**Computed mean nearest-neighbour distance and density of states near the Fermi level for crystals of space group P4/mmm**

For 18 crystals of space group P4/mmm, the table gives the mean nearest-neighbour distance and density of states near the Fermi level as calculated with optB88-vdW in CP2K 2026.2. The mean atomic mass is not computed but derived from the chemical formula.

```
crystal,mean atomic mass (u),mean nearest-neighbour distance (Å),DOS within 0.2 eV of the Fermi level (states/eV per atom)
NaBi,115.98,3.4671,0.39
PtPbTeSe,152.21,2.9352,0.47
PbP,119.09,2.9223,0.60
CdPbS2,95.93,2.9025,0.14
HgPtTeSe,150.56,2.8527,0.54
CdPtTeSe,128.52,2.8352,0.40
NbRh,97.91,2.8100,0.86
ZnPtTeSe,116.76,2.7635,0.35
PtW,189.46,2.7406,0.73
TiAlPt2,116.25,2.6865,0.75
VWSi2Ge2,72.70,2.5896,0.37
Al2NiPt,76.93,2.5634,0.38
TaNbP2,83.95,2.5426,0.74
ZnNi,62.04,2.5293,0.31
AlGaCo2,53.64,2.4804,0.54
TaNbB2,73.87,2.3066,0.20
Hf2TaNbC4,84.86,2.2514,0.28
TaVC2,63.98,2.1674,0.52
```

Among these crystals, NaBi has the largest mean nearest-neighbour distance, at 3.4671 Å, and TaVC2 the smallest mean nearest-neighbour distance, at 2.1674 Å. In general, the mean nearest-neighbour distance is larger for crystals whose mean atomic mass is higher. One exception is PtW, whose mean atomic mass (189.46 u) is higher than that of NaBi (115.98 u) while its mean nearest-neighbour distance (2.7406 Å) is smaller than that of NaBi (3.4671 Å).

The calculations leave open whether all of these crystals can be made, and some of them exist only on paper.